## Crystals that contain gallium: mean nearest-neighbour distance, band gap and effective electron mass

For 10 crystals that contain gallium we list here the mean nearest-neighbour distance, band gap and effective electron mass, which were obtained from calculations with PBEsol, carried out in VASP. Unlike the other columns, the mean atomic mass requires no calculation of this kind, since it is fixed by the formula alone.

```
crystal             mean nearest-neighbour distance (Å)  mean atomic mass (u)  band gap (eV)  electron mass (mₑ)
AlGa3O6 (R3)                                       1.91                    33            3.3               0.273
Ga3AlN4 (R3m)                                      1.92                    37            2.1               0.192
Ga5BP6 (P3m1)                                      2.25                    45            0.6               0.238
ScGaCu2O4 (P-6m2)                                  1.89                    38            0.9               0.574
Zn2AlGa3O8 (R-3m)                                  1.95                    35            2.8               0.261
GdGa3O6 (Cm)                                       1.90                    46            2.1               0.265
Sr2GaSbO6 (P4/mbm)                                 2.09                    46            0.8               0.271
GaIn2P3 (Cm)                                       2.44                    65            0.7               0.067
AlGa4In2P7 (Imm2)                                  2.40                    54            1.2               0.283
AlGa2N3 (Cc)                                       1.91                    35            2.5               0.215
```

Comparing the band gap with the mean atomic mass, one finds that a larger band gap goes with a lower mean atomic mass in most of the table. Compare AlGa4In2P7 and Ga5BP6. Although the band gap of AlGa4In2P7 is larger (1.2 eV against 0.6 eV), its mean atomic mass (54 u) is higher than the 45 u of Ga5BP6. The band gaps range from 0.6 eV for Ga5BP6 up to 3.3 eV for AlGa3O6. Among the 5 crystals that contain aluminium, the band gap is 2.4 eV on average, while the remaining crystals give a mean of 1.0 eV.

Measured band gaps are usually larger than those calculated with PBEsol.